This table holds calculated values, not measured ones: the density of states near the Fermi level and Fermi velocity of 14 crystals of two elements, obtained with r2SCAN in the unnamed plane-wave code.

| crystal | DOS within 0.2 eV of the Fermi level (states/eV per atom) | mean Fermi velocity (×10⁵ m/s) |
|---|---|---|
| PtSb (NiAs type) | 0.44 | 7.727 |
| LaS (rock salt) | 0.56 | 7.121 |
| CoSi2 (fluorite) | 0.32 | 7.823 |
| Sn2C (antifluorite) | 0.27 | 7.891 |
| Pd3Pt (Cu3Au type) | 1.88 | 2.740 |
| PtRh3 (Cu3Au type) | 1.52 | 4.295 |
| CoW (CsCl type) | 0.68 | 4.944 |
| Ta3Ru (Fm-3m) | 0.59 | 5.192 |
| TiN (NiAs type) | 0.38 | 4.528 |
| Ta3Mo (Fm-3m) | 1.04 | 6.157 |
| TaRh (P4/nmm) | 0.80 | 3.503 |
| TaPt (P4/nmm) | 0.43 | 5.604 |
| FeNi3 (Cu3Au type) | 0.58 | 3.936 |
| ThPb (P4/mmm) | 0.64 | 4.664 |

The density of states near the Fermi level ranges from 0.27 states/eV per atom for Sn2C to 1.88 states/eV per atom for Pd3Pt. A higher Fermi velocity usually goes with a lower density of states near the Fermi level here.

Compare Ta3Mo with TiN. Although Ta3Mo has the higher Fermi velocity, 6.157 ×10⁵ m/s against 4.528 ×10⁵ m/s, its density of states near the Fermi level of 1.04 states/eV per atom is higher than that of TiN, 0.38 states/eV per atom. Averaged over the 4 crystals that contain platinum, the density of states near the Fermi level is 1.07 states/eV per atom, compared with 0.59 states/eV per atom for the remaining crystals.